## Calculated defect formation energy and maximum gap near the Fermi level of nitrogen vacancies

We look at the defect formation energy and maximum gap near the Fermi level of 12 nitrogen vacancies. The numbers are calculated, not measured. The method is PBE, and the program is SIESTA 5.4.2.

| crystal | crystal structure | defect | defect formation energy (eV) | max. gap near the Fermi level (eV) |
|---|---|---|---|---|
| YSc6InN8 | Cmmm | N vacancy (next to 1 In and 5 Sc), cell of 31 atoms | 3.1 | 0.2 |
| ScInN2 | R-3m | N vacancy (next to 6 Sc), cell of 31 atoms | 4.4 | 0.4 |
| Sc5InN6 | P2/m | N vacancy (site 4 of 4), cell of 23 atoms | 4.2 | 0.3 |
| AlGaIn2N4 | Pm | N vacancy (site 3 of 4), cell of 31 atoms | 2.7 | 1.8 |
| Ga3AlN4 | P3m1 | N vacancy (site 3 of 4), cell of 31 atoms | 5.3 | 2.2 |
| GaIn3N4 | Pm | N vacancy (site 3 of 8), cell of 31 atoms | 2.4 | 0.6 |
| Sc2InN3 | P-3m1 | N vacancy (site 2 of 4), cell of 35 atoms | 1.5 | 0.3 |
| Lu2YN3 | Immm | N vacancy (site 1 of 2), cell of 29 atoms | 3.8 | 0.3 |
| SiGe3Sn2N8 | R-3m | N vacancy (next to 2 Ge, 1 Si and 1 Sn), cell of 27 atoms | 1.7 | 1.4 |
| Si3N4 | P6_3/m | N vacancy (site 2 of 2), cell of 27 atoms | 3.3 | 1.0 |
| Y2ScAlN4 | R-3m | N vacancy (next to 3 Sc and 3 Y), cell of 31 atoms | 4.0 | 0.4 |
| Si5GeN8 | Pm | N vacancy (site 7 of 8), cell of 27 atoms | 3.1 | 1.1 |

The defect formation energy is highest for the N vacancy in Ga3AlN4 (5.3 eV). It is lowest for the N vacancy in Sc2InN3 (1.5 eV). There is no clear tendency linking the maximum gap near the Fermi level to the defect formation energy here.

Each defect is neutral. The reference for its energy is exchange of atoms with the pure elements.